For 12 films with (010) faces that contain phosphorus, we calculated the electron affinity and band gap with HSE06@PBE, using GPAW. The results are given below. The crystal structures had been relaxed with PBEsol before these calculations.

```
crystal,crystal structure,film,electron affinity (eV),band gap (eV)
AlGaAsP(010),Pmc2_1,20.4 Å,3.9,1.686
Al2GaIn2P5(010),Cm,4.0 Å,3.4,2.714
GaIn4AsP4(010),Cm,4.1 Å,3.5,2.308
AlGaIn2P4(010),Cm,4.0 Å,3.5,2.702
Al2GaP3(010),–,"12 Å, P at the surface",4.1,1.960
AlGa4As4P(010),Cm,4.0 Å,3.4,2.376
Ga3InAs2P2(010),Cm,6.0 Å,4.6,0.935
GaAlP2(010),Pmc2_1,13.3 Å,3.5,2.375
Al2InAsP2(010),Imm2,12.0 Å,4.2,1.419
GaIn3As2P2(010),Cm,6.2 Å,4.4,1.006
AlIn2P3(010),Imm2,6.1 Å,4.4,1.240
Al2B3P5(010),Cm,3.4 Å,3.8,2.333
```

Where the band gap is larger, the electron affinity is usually smaller. AlGaIn2P4(010) departs from this trend. Its band gap is larger than that of AlGa4As4P(010) (2.702 eV against 2.376 eV), yet its electron affinity is larger (3.5 eV against 3.4 eV).